Films with (100) faces and their work function and density of states near the Fermi level

The work function and density of states near the Fermi level given below for 15 films with (100) faces were obtained from PBEsol calculations performed with SIESTA. The crystal structures had previously been relaxed with PBE.

| crystal | crystal structure | film | work function (eV) | DOS within 0.2 eV of the Fermi level (states/eV per atom) |
|---|---|---|---|---|
| Fe2Ru(100) | Fmmm | 7.2 Å | 3.741 | 1.4 |
| LuRu2Si2(100) | I4/mmm | 6.2 Å | 4.243 | 0.7 |
| TaWN2(100) | Imm2 | 7.3 Å | 4.286 | 0.4 |
| TaW(100) | – | 8 Å, Ta at the surface | 3.407 | 1.0 |
| Y2AlSi2(100) | Immm | 6.1 Å | 3.367 | 0.7 |
| Pt2SiGe(100) | Pmn2_1 | 3.7 Å | 4.903 | 0.5 |
| GaSb(100) | I-4m2 | 8.3 Å | 4.412 | 0.4 |
| TaVN2(100) | Imm2 | 5.8 Å | 3.943 | 0.7 |
| Co2NiSi6(100) | Immm | 5.7 Å | 4.804 | 0.5 |
| Ni3Pt(100) | C2/m | 8.5 Å | 5.295 | 1.7 |
| ZrSi(100) | Pnma | 3.5 Å | 2.645 | 0.8 |
| Fe3Ni2(100) | C2/m | 11.6 Å | 4.438 | 1.1 |
| FeNi3(100) | I4/mmm | 5.3 Å | 4.559 | 1.2 |
| NbVO4(100) | I-4m2 | 7.8 Å | 4.483 | 0.5 |
| PdSi(100) | Pnma | 11.2 Å | 4.820 | 0.4 |

We find no consistent trend linking the work function to the density of states near the Fermi level among the entries listed.